## The change in volume per atom and maximum gap near the Fermi level of point defects in crystals that contain molybdenum

In the table I have put together the change in volume per atom and maximum gap near the Fermi level of 14 point defects in crystals that contain molybdenum. I calculated every value myself in VASP 6.6.1 at the rev-vdW-DF2 level.

```
crystal      crystal structure                                                              defect  change in volume (%)  max. gap near the Fermi level (eV)
MoO3                    P2_1/m                                          Ta-doped, cell of 32 atoms                 0.477                                1.42
WMoS4                    P-6m2                                           V-doped, cell of 24 atoms                -1.155                                0.77
WMoTe4                   P-3m1                                                            4.17% Bi                -0.037                                0.52
MoTe2                 P6_3/mmc  Ta-doped, +1% biaxial strain in the (0001) plane, cell of 24 atoms                -1.298                                0.51
WMoTe2Se2                 P3m1                                          Ta-doped, cell of 24 atoms                 0.381                                0.50
WMoSe4                   P-6m2                                           P-doped, cell of 24 atoms                -1.326                                0.49
WMo3Te4Se4               P-6m2                                                            8.33% Bi                 0.609                                0.49
Mo2TeSe3                 P-6m2                                          Cl-doped, cell of 36 atoms                -1.419                                0.45
WMoTe3S                   P3m1                                          Cl-doped, cell of 24 atoms                 0.634                                0.44
Mo2Te3Se                  P3m1                                                            8.33% Bi                -0.469                                0.36
MoTeSe                   P-6m2                                                            12.5% As                -1.292                                0.34
Mo4TeSe3S4                  Pm                                                              25% Nb                 0.901                                0.28
Mo2Te2SeS                 P3m1                                          Ta-doped, cell of 24 atoms                 0.605                                0.26
W2Mo2Te5Se3               P3m1                                          Sb-doped, cell of 36 atoms                -0.313                                0.25
```

At the top of the range for change in volume per atom is Mo4TeSe3S4 with 25% Nb with 0.901 %, and at the bottom is Cl-doped Mo2TeSe3 with -1.419 %. The change in volume per atom and the maximum gap near the Fermi level do not seem to be related in any clear way here.